Calculated with PBE in CP2K, the density, transverse speed of sound and band gap of 10 crystals that contain chlorine are set out below. The mean atomic mass is not a calculated result but follows from the formula.

| crystal | structure | density (g/cm³) | transverse speed of sound (km/s) | mean atomic mass (u) | band gap (eV) |
|---|---|---|---|---|---|
| LaYCl6 | P-6 | 3.5 | 2.2 | 55.1 | 4.169 |
| Co2NCl | P-4m2 | 5.4 | 2.3 | 41.8 | 0.000 |
| Na4BrCl3 | Pm-3m | 2.3 | 2.4 | 34.8 | 4.576 |
| CsGeI2Cl | Pmmm | 4.2 | 1.5 | 99.0 | 1.836 |
| CsHgCl3 | cubic perovskite | 4.6 | 1.6 | 88.0 | 0.000 |
| K2WCl6 | Fm-3m | 3.2 | 1.4 | 52.7 | 0.000 |
| Na2BrCl | P4/mmm | 2.6 | 2.2 | 40.3 | 4.323 |
| Cs2WCl6 | Fm-3m | 3.7 | 1.1 | 73.6 | 0.000 |
| Li2BrCl | P4/mmm | 2.8 | 2.7 | 32.3 | 5.355 |
| Rb2WCl6 | Fm-3m | 3.5 | 1.3 | 63.1 | 0.000 |

The values of transverse speed of sound span the interval between Cs2WCl6, with 1.1 km/s, and Li2BrCl, with 2.7 km/s. The mean atomic masses and transverse speeds of sound broadly run in opposite directions: crystals with a higher mean atomic mass mostly show a lower transverse speed of sound. CsGeI2Cl is an exception: its mean atomic mass is higher than that of Cs2WCl6 (99.0 u against 73.6 u), yet its transverse speed of sound is higher (1.5 km/s against 1.1 km/s). The comparison of CsHgCl3 with K2WCl6 gives a further exception. The mean atomic mass is 88.0 u for CsHgCl3 and 52.7 u for K2WCl6, so CsHgCl3 has the higher mean atomic mass, yet its transverse speed of sound of 1.6 km/s is higher than the value of 1.4 km/s for K2WCl6.